The table lists the density, volume per atom and formation energy of 17 crystals that contain phosphorus. All values were calculated with PBEsol in VASP 6.6.1.

```
crystal             density (g/cm³)  volume per atom (Å³)  formation energy (eV/atom)
Zr4AsP7 (Pm)                  5.474                 16.60                     −1.0567
NaMg4As2P (P4/mmm)            2.704                 23.11                     −0.5410
GaAlP2 (Pm)                   3.246                 20.29                     −0.4851
Al3InAs2P2 (Pm)               3.708                 22.81                     −0.4154
AlGa3TlP5 (R3m)               4.612                 21.44                     −0.2797
AlGaIn3As4P (Cm)              5.059                 25.33                     −0.2642
Al3In2Sb2P3 (Cm)              4.184                 25.68                     −0.2348
Al2In4SbP5 (Cm)               4.377                 24.97                     −0.2226
Al3In3Sb3As2P (Cm)            4.827                 27.85                     −0.1629
LiAg2P (Heusler)              7.009                 15.02                     −0.1520
Al5PC3 (P6_3mc)               2.831                 13.16                     −0.1090
GaIn5Sb3As2P (Pm)             5.514                 29.86                     −0.1084
In4Sb2AsP (R3m)               5.479                 30.64                     −0.0927
In6Sb4AsP (P3m1)              5.546                 31.98                     −0.0805
Fe2PSe5 (I4_1/amd)            5.101                 21.87                      0.0611
Cu3AsP (Pmm2)                 6.247                 15.76                      0.0743
InTlP2 (P4/mmm)               6.965                 22.72                      0.1951
```

Among these crystals, the formation energy of InTlP2 is highest, at 0.1951 eV/atom. The formation energy of Zr4AsP7 is lowest, at −1.0567 eV/atom. As a rule of thumb, a higher density comes with a higher formation energy in this table. Some crystals do not follow it. One exception is Zr4AsP7. It has a higher density than Al5PC3 (5.474 g/cm³ against 2.831 g/cm³), but its formation energy is lower (−1.0567 eV/atom against −0.1090 eV/atom).